# Calculated values: formation energy and mean nearest-neighbour distance of crystals of space group P4/mmm that contain phosphorus

All values below are calculated results, not measurements: formation energy and mean nearest-neighbour distance of 12 crystals of space group P4/mmm that contain phosphorus, obtained with PBEsol using VASP.

```
crystal,formation energy (eV/atom),mean nearest-neighbour distance (Å)
CsSn2PCl6,-0.63,2.88
Sc2PBr,-1.01,2.86
MgZn5P,0.01,2.60
MgPd5P,-0.61,2.49
KSn2PCl6,-0.59,2.86
Mg3Ag2P2Te,-0.32,2.78
Li5MoP2N,-0.50,2.16
RbSn2PCl6,-0.61,2.87
TaVP2,-0.49,2.46
Ba3ZnP2O,-1.25,2.47
Zr2Ta2PC2N,-0.82,2.24
CaYPS,-1.89,2.80
```

Sorted by mean nearest-neighbour distance, the formation energy values are scattered without a clear pattern. For the 3 entries that contain magnesium, the average formation energy comes to -0.31 eV/atom, and for the remainder to -0.87 eV/atom. The formation energy of MgZn5P is the highest in the set (0.01 eV/atom), and that of CaYPS is the lowest (-1.89 eV/atom). In the series KSn2PCl6 -0.59 eV/atom, RbSn2PCl6 -0.61 eV/atom, CsSn2PCl6 -0.63 eV/atom, only one element changes, down a group, and formation energy decreases each time.